**Crystals of two elements: calculated mean nearest-neighbour distance, formation energy and product of resistivity and mean free path**

This screening covered 11 crystals of two elements. Their mean nearest-neighbour distance, formation energy and product of resistivity and mean free path were computed with r2SCAN in the unnamed code and are collected in the table. Unlike the other columns, the mean atomic mass comes from the formula alone, not from the calculations.

\begin{tabular}{lrrrrr}
\hline
crystal & structure & mean nearest-neighbour distance (Å) & formation energy (eV/atom) & mean atomic mass (u) & resistivity × mean free path (×10⁻¹⁶ Ω m²) \\
\hline
TiNb & CsCl type & 2.8230 & 0.0982 & 70.4 & 3.997 \\
La4O & Pm-3m & 2.8167 & -1.2050 & 114.3 & 11.702 \\
InPd3 & I4/mmm & 2.7908 & -0.5028 & 108.5 & 11.440 \\
Ti3W & P4/mmm & 2.7485 & 0.0800 & 81.9 & 5.850 \\
Pt2W & Cmcm & 2.7342 & -0.3431 & 191.3 & 16.355 \\
WMo3 & P2/m & 2.7290 & -0.0001 & 117.9 & 6.846 \\
Ti3Pd2 & I4/mmm & 2.6589 & -0.4211 & 71.3 & 11.488 \\
CuMo & P4/mmm & 2.5690 & 0.2491 & 79.7 & 6.084 \\
TaCo3 & Cu3Au type & 2.5457 & -0.0761 & 89.4 & 10.930 \\
TaAs & P-62m & 2.5207 & -0.0176 & 127.9 & 28.841 \\
V5Al & Cmmm & 2.5154 & -0.1307 & 46.9 & 10.368 \\
\hline
\end{tabular}

TiNb and TaAs mark the lower and upper limits of the product of resistivity and mean free path, with 3.997 ×10⁻¹⁶ Ω m² and 28.841 ×10⁻¹⁶ Ω m² respectively. Where the product of resistivity and mean free path is larger, the formation energy is usually lower. The rule does not hold for every pair. Although TaAs has the larger product of resistivity and mean free path (28.841 ×10⁻¹⁶ Ω m², compared with 11.440 ×10⁻¹⁶ Ω m² for InPd3), its formation energy of -0.0176 eV/atom is higher than the -0.5028 eV/atom of InPd3.